# Crystals that contain aluminium and their calculated effective hole mass and minimum direct gap

The table gives the effective hole mass and minimum direct gap calculated for 10 crystals that contain aluminium. The calculations were performed with Quantum ESPRESSO 7.5 at the WC level. Prior to these calculations, all structures were relaxed at the PBE level. The values of the mean atomic mass follow from the formula of each crystal and are not computed quantities.

| crystal | structure | hole mass (mₑ) | mean atomic mass (u) | minimum direct gap (eV) |
|---|---|---|---|---|
| AlInBN3 | P3m1 | 0.535 | 32.4 | 0.80 |
| AlGa2AsP2 | P3m1 | 0.164 | 50.5 | 1.07 |
| HfAl2PbO6 | Imm2 | 1.272 | 53.6 | 3.32 |
| Y2Al3BN6 | P3m1 | 0.907 | 29.5 | 1.68 |
| Al3Sb2As | Imm2 | 0.167 | 66.6 | 0.94 |
| AlB2AsP2 | P3m1 | 0.335 | 30.9 | 1.42 |
| AlIn2AsP2 | P3m1 | 0.106 | 65.6 | 0.40 |
| AlGaBN3 | P3m1 | 0.660 | 24.9 | 3.10 |
| Al3AsP2 | Imm2 | 0.300 | 36.3 | 1.49 |
| AlTlH4 | C2/c | 0.473 | 39.2 | 1.39 |

A tendency for the effective hole mass to be larger in crystals whose minimum direct gap is larger can be seen in the table. This tendency does not hold for Al3AsP2 and AlInBN3. Although Al3AsP2 has the larger minimum direct gap of the two (1.49 eV against 0.80 eV), its effective hole mass, 0.300 mₑ, is smaller than that of AlInBN3, 0.535 mₑ. Averaged over the 5 crystals that contain arsenic, the minimum direct gap is 1.06 eV. For the rest of the table, the average is 2.06 eV. Of all entries, HfAl2PbO6 shows the largest minimum direct gap (3.32 eV) and AlIn2AsP2 the smallest (0.40 eV).